The following table summarises calculated density, band gap and volume per atom for 10 crystals of space group P6_3mc that contain lead, obtained with r2SCAN in VASP 6.6.1. The mean atomic mass listed in the table is obtained from the formula, not from the calculations.

```json
[
  {"crystal": "LaAuPb", "mean atomic mass (u)": 181, "density (g/cm³)": 10.99, "band gap (eV)": 0.00, "volume per atom (Å³)": 27.34},
  {"crystal": "GePb3C2", "mean atomic mass (u)": 120, "density (g/cm³)": 8.71, "band gap (eV)": 0.00, "volume per atom (Å³)": 22.82},
  {"crystal": "Si2PbC3", "mean atomic mass (u)": 50, "density (g/cm³)": 6.50, "band gap (eV)": 0.74, "volume per atom (Å³)": 12.76},
  {"crystal": "PbS", "mean atomic mass (u)": 120, "density (g/cm³)": 7.15, "band gap (eV)": 0.75, "volume per atom (Å³)": 27.77},
  {"crystal": "SiPbC2", "mean atomic mass (u)": 65, "density (g/cm³)": 7.54, "band gap (eV)": 0.84, "volume per atom (Å³)": 14.27},
  {"crystal": "ZnPbSeS", "mean atomic mass (u)": 96, "density (g/cm³)": 6.19, "band gap (eV)": 0.95, "volume per atom (Å³)": 25.73},
  {"crystal": "CdPbSe2", "mean atomic mass (u)": 119, "density (g/cm³)": 6.49, "band gap (eV)": 1.42, "volume per atom (Å³)": 30.55},
  {"crystal": "CdPbSeS", "mean atomic mass (u)": 108, "density (g/cm³)": 6.20, "band gap (eV)": 1.42, "volume per atom (Å³)": 28.85},
  {"crystal": "MgPbSe2", "mean atomic mass (u)": 97, "density (g/cm³)": 5.05, "band gap (eV)": 1.53, "volume per atom (Å³)": 32.05},
  {"crystal": "SrPbO3", "mean atomic mass (u)": 69, "density (g/cm³)": 6.12, "band gap (eV)": 1.82, "volume per atom (Å³)": 18.59}
]
```

- On the whole, the band gap runs against the density, with crystals of higher density mostly showing a smaller band gap.
- Comparing SiPbC2 with Si2PbC3 shows a departure from the tendency: SiPbC2 has the higher density (7.54 g/cm³ versus 6.50 g/cm³) but the larger band gap (0.84 eV versus 0.74 eV).
- For ZnPbSeS and SrPbO3, the density takes almost the same value (6.19 g/cm³ and 6.12 g/cm³), whereas the band gap clearly does not (0.95 eV and 1.82 eV).